The table below lists the surface energy relative to the bulk and H2, electron affinity, ionisation energy and band gap of 12 films with (110) faces, all calculated with PBEsol in VASP.

| crystal | crystal structure | film | surface energy against bulk and H2 (J/m²) | electron affinity (eV) | ionisation energy (eV) | band gap (eV) |
|---|---|---|---|---|---|---|
| SiGe7(110) | C2/m | 13.0 Å, H-capped | 0.28 | 3.905 | 4.40 | 0.49 |
| GeSn(110) | zinc blende | 8.7 Å, H-capped | 0.42 | 3.792 | 4.47 | 0.67 |
| Sn(110) | diamond | 6.9 Å, H-capped | 0.47 | 3.843 | 4.63 | 0.78 |
| SiSn(110) | zinc blende | 12.7 Å, H-capped | 0.32 | 3.558 | 4.45 | 0.89 |
| SiGe3(110) | C2/m | 11.4 Å, H-capped | 0.33 | 3.527 | 4.47 | 0.95 |
| SiGe(110) | zinc blende | 7.9 Å, H-capped | 0.24 | 3.393 | 4.54 | 1.14 |
| Si3Ge(110) | Pmn2_1 | 10.4 Å, H-capped | 0.28 | 3.653 | 4.91 | 1.26 |
| Ge(110) | Ia-3 | 4.9 Å, H-capped | 0.32 | 3.452 | 4.83 | 1.37 |
| SiC(110) | zinc blende | 12.3 Å, H-capped | -0.03 | 3.383 | 5.07 | 1.69 |
| Si(110) | Ia-3 | 4.7 Å, H-capped | 0.13 | 3.037 | 5.00 | 1.96 |
| C(110) | diamond | 10.1 Å, H-capped | -0.79 | 0.961 | 3.06 | 2.10 |
| SnC(110) | zinc blende | 3.6 Å, H-capped | -0.24 | 2.065 | 4.99 | 2.92 |

The surface energy relative to the bulk and H2 ranged from -0.79 J/m² for C(110) to 0.47 J/m² for Sn(110), so these two crystals had the lowest and the highest surface energy relative to the bulk and H2 in the set. The surface energy relative to the bulk and H2 and the electron affinity mostly rose together: crystals with a higher surface energy relative to the bulk and H2 generally showed a larger electron affinity.

SiGe3(110) did not follow this tendency. Its surface energy relative to the bulk and H2 was higher than that of SiGe7(110) (0.33 J/m² against 0.28 J/m²), yet its electron affinity was smaller, at 3.527 eV against 3.905 eV. Among the crystals in the table, 3 contain carbon. Their mean surface energy relative to the bulk and H2 came to -0.35 J/m², while the remaining crystals averaged 0.31 J/m².